Results for crystals of space group Fm-3m: maximum atomic spin moment and band gap

This memo reports the maximum atomic spin moment and band gap of 6 crystals of space group Fm-3m. All values were calculated with PBEsol using CP2K 2026.2.

```
crystal    max. spin moment of an atom (μB)  band gap (eV)
Rb2MnF6                                2.83            2.8
K2MnF6                                 2.83            2.7
Cs2MnF6                                2.83            2.7
Na2MnF6                                2.83            2.6
Sr2NiMoO6                              1.59            0.9
Ba2CaIrO6                              1.32            0.0
```

The data indicate that maximum atomic spin moment and band gap tend to increase together. A larger maximum atomic spin moment is mostly accompanied by a larger band gap. At 2.8 eV, the band gap of Rb2MnF6 is the largest in this set. That of Ba2CaIrO6, at 0.0 eV, is the smallest.